**Effective hole mass and band gap of crystals of space group Imm2**

Here we give the effective hole mass and band gap for 6 crystals of space group Imm2. These are calculated values, obtained with PBE+D3(BJ) in the unnamed plane-wave code. The mean atomic mass depends only on the formula, so it is not a result of the calculations.

| crystal | hole mass (mₑ) | mean atomic mass (u) | band gap (eV) |
|---|---|---|---|
| W3MoO8 | 0.5 | 64.6 | 0.7 |
| W3MoS8 | 0.7 | 75.3 | 0.8 |
| Cs5RbO6 | 1.8 | 70.5 | 1.8 |
| CsRbO2 | 2.0 | 62.6 | 1.8 |
| Li3AgAuCl5 | 2.1 | 50.3 | 1.0 |
| CsRb5O6 | 2.5 | 54.7 | 1.8 |

Among the crystals that contain rubidium, 3 in number, the mean band gap is 1.8 eV, against 0.8 eV among the others. Where the band gap is larger, the effective hole mass is usually larger too. Compare Cs5RbO6 and Li3AgAuCl5. The band gap of Cs5RbO6 (1.8 eV) is larger than that of Li3AgAuCl5 (1.0 eV), but the effective hole mass of Cs5RbO6 (1.8 mₑ) is smaller than that of Li3AgAuCl5 (2.1 mₑ).